Calculated ionisation energy, electron affinity and band gap of sheets that contain sulfur

Below are 6 sheets that contain sulfur with their ionisation energy, electron affinity and band gap, all calculated with PBE using GPAW. The geometries come from an earlier relaxation with another method, rev-vdW-DF2.

| crystal | form | ionisation energy (eV) | electron affinity (eV) | band gap (eV) |
|---|---|---|---|---|
| MnPtS4 | single layer | 6.07 | 5.5 | 0.616 |
| Sc2Ge2S5 | 2 layers | 6.05 | 5.0 | 0.996 |
| MoS2 | 2 layers | 5.52 | 4.2 | 1.291 |
| WS2 | 2 layers | 5.36 | 3.9 | 1.458 |
| GeS | 2 layers | 4.91 | 3.4 | 1.489 |
| GePbS3 | single layer | 5.66 | 3.4 | 2.236 |

GePbS3 has the largest band gap in the table, 2.236 eV. MnPtS4 has the smallest band gap, 0.616 eV. Crystals with a larger electron affinity mostly have a smaller band gap. Averaged over the 3 crystals that contain germanium, the band gap is 1.574 eV, against 1.122 eV for the others.